### Formation energy, lattice parameter a and density of crystals of space group Pnnm that contain selenium

PET-OMat-S calculations in UPET gave the formation energy, lattice parameter a and density listed here for 6 crystals of space group Pnnm that contain selenium. Unlike the other columns, the mean atomic mass is taken from the formula.

| crystal | formation energy (eV/atom) | a (Å) | mean atomic mass (u) | density (g/cm³) |
|---|---|---|---|---|
| CuSe2 | -0.0907 | 5.04 | 74 | 6.171 |
| FeSe2 | -0.3608 | 4.81 | 71 | 7.134 |
| FeHSe2 | -0.1160 | 5.24 | 54 | 6.330 |
| GaSe | -0.5005 | 5.94 | 74 | 4.511 |
| InSe | -0.4859 | 5.03 | 97 | 5.547 |
| AlSe | -0.6392 | 5.94 | 53 | 3.222 |

Where the density is higher, the lattice parameter a is usually smaller. One exception is FeHSe2 compared with InSe: a higher density (6.330 g/cm³ against 5.547 g/cm³), but a larger lattice parameter a (5.24 Å against 5.03 Å).